Here are 16 crystals that contain nitrogen with their electron mean free path at 300 K and phonon-limited resistivity at 300 K, all calculated with PBEsol in the unnamed plane-wave code. These calculations do not show whether all of these crystals can be made, and some of them exist only on paper.

```json
[
  {"crystal": "TiMoN", "structure": "I4_1md", "electron mean free path at 300 K (nm)": 1.6, "resistivity from phonons at 300 K (μΩ cm)": 97},
  {"crystal": "W3N", "structure": "P6_322", "electron mean free path at 300 K (nm)": 2.7, "resistivity from phonons at 300 K (μΩ cm)": 48},
  {"crystal": "ZrHf2WN4", "structure": "P3m1", "electron mean free path at 300 K (nm)": 3.1, "resistivity from phonons at 300 K (μΩ cm)": 80},
  {"crystal": "Hf2NbC2N", "structure": "P3m1", "electron mean free path at 300 K (nm)": 3.7, "resistivity from phonons at 300 K (μΩ cm)": 41},
  {"crystal": "TiW2N3", "structure": "P-6m2", "electron mean free path at 300 K (nm)": 4.2, "resistivity from phonons at 300 K (μΩ cm)": 33},
  {"crystal": "HfTiCN", "structure": "P3m1", "electron mean free path at 300 K (nm)": 4.4, "resistivity from phonons at 300 K (μΩ cm)": 33},
  {"crystal": "Ti2W3N5", "structure": "P-6m2", "electron mean free path at 300 K (nm)": 5.7, "resistivity from phonons at 300 K (μΩ cm)": 47},
  {"crystal": "HfTi3N2", "structure": "Amm2", "electron mean free path at 300 K (nm)": 5.7, "resistivity from phonons at 300 K (μΩ cm)": 25},
  {"crystal": "ZrHfN2", "structure": "R-3m", "electron mean free path at 300 K (nm)": 5.9, "resistivity from phonons at 300 K (μΩ cm)": 13},
  {"crystal": "Nb2N", "structure": "P-31m", "electron mean free path at 300 K (nm)": 5.9, "resistivity from phonons at 300 K (μΩ cm)": 26},
  {"crystal": "Ti4BN3", "structure": "Pm-3m", "electron mean free path at 300 K (nm)": 6.3, "resistivity from phonons at 300 K (μΩ cm)": 23},
  {"crystal": "ZrTiCN", "structure": "R3m", "electron mean free path at 300 K (nm)": 7.3, "resistivity from phonons at 300 K (μΩ cm)": 14},
  {"crystal": "Ti2GaN", "structure": "P6_3/mmc", "electron mean free path at 300 K (nm)": 8.6, "resistivity from phonons at 300 K (μΩ cm)": 20},
  {"crystal": "TiMo2CN2", "structure": "P-6m2", "electron mean free path at 300 K (nm)": 9.1, "resistivity from phonons at 300 K (μΩ cm)": 27},
  {"crystal": "Nb3VN4", "structure": "P-6m2", "electron mean free path at 300 K (nm)": 10.0, "resistivity from phonons at 300 K (μΩ cm)": 21},
  {"crystal": "ZrInN2", "structure": "P4/nmm", "electron mean free path at 300 K (nm)": 12.2, "resistivity from phonons at 300 K (μΩ cm)": 27}
]
```

TiMoN has the shortest electron mean free path at 300 K, 1.6 nm, and ZrInN2 the longest, 12.2 nm. The phonon-limited resistivity at 300 K and the electron mean free path at 300 K mostly run against each other. A higher phonon-limited resistivity at 300 K usually comes with a shorter electron mean free path at 300 K. Against this tendency, ZrInN2 has a higher phonon-limited resistivity at 300 K than ZrHfN2 (27 μΩ cm against 13 μΩ cm) and yet a longer electron mean free path at 300 K (12.2 nm against 5.9 nm). Averaged over the crystals that contain tungsten, 4 in all, the electron mean free path at 300 K is 3.9 nm. For the rest it is 6.7 nm.